The values in this table come from PET-OMat-S+D3(BJ) calculations in UPET and cover the maximum zone-centre phonon frequency without LO shift, minimum optical phonon frequency and volume per atom of 6 crystals that contain carbon.

| crystal | structure | max. phonon at Γ, no LO shift (cm⁻¹) | min. optical phonon at Γ (cm⁻¹) | volume per atom (Å³) |
|---|---|---|---|---|
| H3SeC4 | P2_1/c | 3169.9 | 29.34 | 11.901 |
| SiPbC2 | P6_3mc | 891.4 | 57.80 | 14.046 |
| SiC | wurtzite | 834.2 | 258.86 | 10.276 |
| HfSiC2 | R3m | 783.7 | 121.92 | 13.049 |
| VBiC2 | R3m | 748.0 | 99.12 | 16.212 |
| TaBiC2 | R3m | 740.2 | 50.62 | 18.266 |

The largest volume per atom belongs to TaBiC2 (18.266 Å³), the smallest to SiC (10.276 Å³). In general, the maximum zone-centre phonon frequency without LO shift falls as the volume per atom rises, although not in every case. H3SeC4 departs from this tendency: its volume per atom is larger than that of SiC (11.901 Å³ against 10.276 Å³), yet its maximum zone-centre phonon frequency without LO shift is higher (3169.9 cm⁻¹ against 834.2 cm⁻¹). For the 3 crystals that contain silicon, the mean volume per atom comes to 12.457 Å³. The remaining crystals average 15.460 Å³.